### Calculated bulk modulus and Debye temperature of crystals that contain copper

Calculated bulk modulus and Debye temperature (method MACE-MPA-0, code MACE 0.3.16) are tabulated for 11 crystals that contain copper.

```json
[
  {"crystal": "NaCu3SO", "structure": "R3m", "bulk modulus (GPa)": 45.06, "elastic Debye temperature (K)": 143.75},
  {"crystal": "CuGeSbSe", "structure": "R3m", "bulk modulus (GPa)": 49.00, "elastic Debye temperature (K)": 213.81},
  {"crystal": "Cu2HgSnSe3S", "structure": "Cm", "bulk modulus (GPa)": 51.60, "elastic Debye temperature (K)": 197.67},
  {"crystal": "Zn2Cu4GeSnSe8", "structure": "Amm2", "bulk modulus (GPa)": 57.01, "elastic Debye temperature (K)": 235.69},
  {"crystal": "In3Cu4Sn", "structure": "Pmm2", "bulk modulus (GPa)": 65.68, "elastic Debye temperature (K)": 188.16},
  {"crystal": "MgCu3O4", "structure": "P3m1", "bulk modulus (GPa)": 127.07, "elastic Debye temperature (K)": 308.47},
  {"crystal": "Sc2GaIn3Cu6O12", "structure": "P-31m", "bulk modulus (GPa)": 127.34, "elastic Debye temperature (K)": 379.79},
  {"crystal": "Ni2Cu3Ag", "structure": "Amm2", "bulk modulus (GPa)": 137.76, "elastic Debye temperature (K)": 351.12},
  {"crystal": "TiCu2W", "structure": "P4/mmm", "bulk modulus (GPa)": 150.72, "elastic Debye temperature (K)": 321.39},
  {"crystal": "Fe5CuPt2", "structure": "Cmmm", "bulk modulus (GPa)": 171.70, "elastic Debye temperature (K)": 308.27},
  {"crystal": "CuPdIr4", "structure": "P4/mmm", "bulk modulus (GPa)": 199.76, "elastic Debye temperature (K)": 253.05}
]
```

CuPdIr4 has the highest bulk modulus in the table (199.76 GPa), and NaCu3SO has the lowest bulk modulus (45.06 GPa). Where the Debye temperature is higher, the bulk modulus is usually higher too.

The trend does not hold for Sc2GaIn3Cu6O12 compared with CuPdIr4. With a Debye temperature of 379.79 K against 253.05 K, Sc2GaIn3Cu6O12 still has the lower bulk modulus, 127.34 GPa against 199.76 GPa. Likewise, CuGeSbSe has a higher Debye temperature than In3Cu4Sn (213.81 K vs. 188.16 K) but the lower bulk modulus of the two (49.00 GPa vs. 65.68 GPa). The 3 crystals that contain selenium have a mean bulk modulus of 52.54 GPa. For the others, the mean is 128.14 GPa.